**Calculated mean nearest-neighbour distance and maximum zone-centre phonon frequency without LO shift of crystals of space group R3m**

This table lists the mean nearest-neighbour distance and maximum zone-centre phonon frequency without LO shift of 10 crystals of space group R3m, calculated with PBE in GPAW.

```
crystal   mean nearest-neighbour distance (Å)  max. phonon at Γ, no LO shift (cm⁻¹)
MgGeN2                                   1.90                                813.00
HfSiC2                                   1.98                                763.94
MgSnN2                                   2.06                                649.06
LiAlS2                                   2.25                                557.74
In2TeC                                   2.39                                481.34
AlSbAs2                                  2.55                                370.61
GaSbAs2                                  2.57                                267.43
CdHgS2                                   2.57                                275.74
AlInBiAs                                 2.61                                329.53
Cd2TeSe                                  2.72                                164.26
```

In most cases, the crystals with a larger mean nearest-neighbour distance show a lower maximum zone-centre phonon frequency without LO shift. AlInBiAs and GaSbAs2 go against the trend. With 2.61 Å against 2.57 Å, AlInBiAs has the larger mean nearest-neighbour distance, yet its maximum zone-centre phonon frequency without LO shift of 329.53 cm⁻¹ is higher than the 267.43 cm⁻¹ of GaSbAs2. The mean nearest-neighbour distance ranges from 1.90 Å for MgGeN2 up to 2.72 Å for Cd2TeSe.